**Computed maximum atomic spin moment and maximum atomic orbital moment for selected crystals that contain manganese**

The values in the table were not taken from experiment but calculated with PBEsol+SOC in VASP: they gave the maximum atomic spin moment and maximum atomic orbital moment of 10 crystals that contain manganese. The calculations started from structures that had been relaxed with r2SCAN. Unlike the other columns, the mean atomic mass was not calculated but taken from the chemical formula.

| crystal | max. spin moment of an atom (μB) | mean atomic mass (u) | max. orbital moment of an atom (μB) |
|---|---|---|---|
| MnB2 (P6/mmm) | 2.4 | 25.52 | 0.003 |
| KLiMnCl6 (P312) | 2.9 | 34.85 | 0.000 |
| MnAlCdAgO4 (I-4) | 4.3 | 45.77 | 0.007 |
| MnNi3 (Cu3Au type) | 3.2 | 57.75 | 0.024 |
| Mn3Ge (Cu3Au type) | 2.4 | 59.36 | 0.016 |
| Mn2CdSe2S (Imm2) | 4.3 | 68.71 | 0.008 |
| MnRu (Imma) | 3.1 | 78.00 | 0.033 |
| MnInAsSe (R3m) | 4.3 | 80.91 | 0.009 |
| MnRhSb (half-Heusler) | 3.5 | 93.20 | 0.029 |
| Mn3Cd2Re3Ge4 (Cmmm) | 2.9 | 103.23 | 0.102 |

- The largest maximum atomic orbital moment in the table belonged to Mn3Cd2Re3Ge4, at 0.102 μB, while KLiMnCl6 had the smallest maximum atomic orbital moment, at 0.000 μB.
- The table showed a tendency for the maximum atomic orbital moment to be larger in crystals whose mean atomic mass was higher.
- This did not hold for Mn2CdSe2S and MnNi3. Although the mean atomic mass was higher for Mn2CdSe2S (68.71 u) than for MnNi3 (57.75 u), the maximum atomic orbital moment of Mn2CdSe2S (0.008 μB) was smaller than that of MnNi3 (0.024 μB).